**Crystals of three elements: density, maximum zone-centre phonon frequency without LO shift and minimum optical phonon frequency**

The following table covers 10 crystals of three elements and gives their density, maximum zone-centre phonon frequency without LO shift and minimum optical phonon frequency as calculated with r2SCAN+rVV10 in VASP.

```
crystal,structure,density (g/cm³),"max. phonon at Γ, no LO shift (cm⁻¹)",min. optical phonon at Γ (cm⁻¹)
In2Pb2Se5,P-3m1,7.102,193,26.9
TaFeSb,half-Heusler,11.562,278,184.4
HfSeS,C2/m,6.705,315,56.5
MoAsBr,R3m,6.711,315,145.0
HfSiSe,P4/nmm,8.802,342,95.5
GeSeS,P3m1,4.750,369,150.6
SrTiO3,cubic perovskite,5.120,554,86.5
Ce2TiO6,P-3m1,6.564,608,-255.4
AlClO,Pmmn,2.967,827,131.5
FeH2O2,P-3m1,3.719,3747,281.1
```

A higher maximum zone-centre phonon frequency without LO shift usually goes with a lower density in this set. Compare Ce2TiO6 and GeSeS. The maximum zone-centre phonon frequency without LO shift of Ce2TiO6 is higher, 608 cm⁻¹ against 369 cm⁻¹, yet its density of 6.564 g/cm³ is higher than the 4.750 g/cm³ of GeSeS. At 11.562 g/cm³, the density of TaFeSb is the highest in the set. AlClO has the lowest, 2.967 g/cm³.

A negative frequency in the phonon table stands for an imaginary frequency. An imaginary mode means the structure is not stable in this form.